Data brief on crystals that contain selenium: density, maximum zone-centre phonon frequency without LO shift and minimum optical phonon frequency

For 11 crystals that contain selenium, I give the density, maximum zone-centre phonon frequency without LO shift and minimum optical phonon frequency below. These are calculated values, obtained with PET-OMAD-S as implemented in UPET. Mean atomic masses come from the chemical formulas and are not part of the computed results.

\begin{tabular}{lrrrr}
\hline
crystal & density (g/cm³) & max. phonon at Γ, no LO shift (cm⁻¹) & min. optical phonon at Γ (cm⁻¹) & mean atomic mass (u) \\
\hline
Ge2Sn2SeS (P4mm) & 6.227 & 165.81 & -83.4 & 82.3 \\
Ag2SeBr6 (Fm-3m) & 5.314 & 238.65 & -88.2 & 86.0 \\
Pb7SeS6 (C2/m) & 7.822 & 209.20 & 36.0 & 123.0 \\
Sc4Te3Se3 (C2) & 5.253 & 246.08 & 70.2 & 80.0 \\
Sn2TeSe (R-3m) & 6.449 & 128.69 & 28.8 & 111.0 \\
PdSe2 (Pa-3) & 7.545 & 191.00 & 54.4 & 88.1 \\
Mg2CdWSe6 (Imm2) & 4.620 & 303.56 & -33.7 & 81.9 \\
Mg3ZnSe4 (R-3m) & 4.772 & 316.32 & 50.4 & 56.8 \\
ZnCd4Te3Se2 (Imm2) & 5.755 & 188.42 & 30.2 & 105.6 \\
HgSnTeSe (P4/mmm) & 8.174 & 145.38 & -29.8 & 131.5 \\
Cd4TeSe2S (P3m1) & 5.549 & 265.99 & 25.8 & 95.9 \\
\hline
\end{tabular}

The highest maximum zone-centre phonon frequency without LO shift in the table belongs to Mg3ZnSe4, at 316.32 cm⁻¹, and the lowest to Sn2TeSe, at 128.69 cm⁻¹. The maximum zone-centre phonon frequency without LO shift and the density tend to move in opposite directions in this table. I note an exception in Pb7SeS6 and Ge2Sn2SeS. The maximum zone-centre phonon frequency without LO shift is 209.20 cm⁻¹ for Pb7SeS6 and 165.81 cm⁻¹ for Ge2Sn2SeS, and the density is 7.822 g/cm³ and 6.227 g/cm³, so the density of Pb7SeS6 is higher.

A negative phonon frequency in the table denotes an imaginary one. It indicates that the structure, in this form, is not stable.